Listed are 10 crystals that contain titanium and their densities of states near the Fermi level. The calculations used PBE and were carried out in CP2K 2026.2. The structures were relaxed with a different method, PBE+D3(BJ), before these calculations. No calculation lies behind the mean atomic mass. It follows directly from the formula.

<table>
<tr><th>crystal</th><th>DOS within 0.2 eV of the Fermi level (states/eV per atom)</th><th>mean atomic mass (u)</th></tr>
<tr><td>TiPtTe2Se2 (P3m1)</td><td>0.365</td><td>109.35</td></tr>
<tr><td>TiPt2Se6 (P-3m1)</td><td>0.263</td><td>101.32</td></tr>
<tr><td>TiMoSe4 (P-6m2)</td><td>0.219</td><td>76.62</td></tr>
<tr><td>ZrTiSe4 (P-3m1)</td><td>0.226</td><td>75.83</td></tr>
<tr><td>TiNbTeS3 (P3m1)</td><td>0.723</td><td>60.76</td></tr>
<tr><td>TiTaS4 (P-6m2)</td><td>0.466</td><td>59.51</td></tr>
<tr><td>Ti2TeS3 (P3m1)</td><td>0.623</td><td>53.25</td></tr>
<tr><td>TiSeS (P-3m1)</td><td>0.268</td><td>52.97</td></tr>
<tr><td>TiSeS (P2/m)</td><td>0.244</td><td>52.97</td></tr>
<tr><td>TiS2 (P6_3mc)</td><td>0.181</td><td>37.33</td></tr>
</table>

The density of states near the Fermi level is highest for TiNbTeS3, at 0.723 states/eV per atom, and lowest for TiS2, at 0.181 states/eV per atom. Between the mean atomic mass and the density of states near the Fermi level, this table shows no clear connection. Compare Ti2TeS3 and TiSeS (P-3m1). Their mean atomic masses nearly match at 53.25 u and 52.97 u, while their densities of states near the Fermi level are 0.623 states/eV per atom and 0.268 states/eV per atom.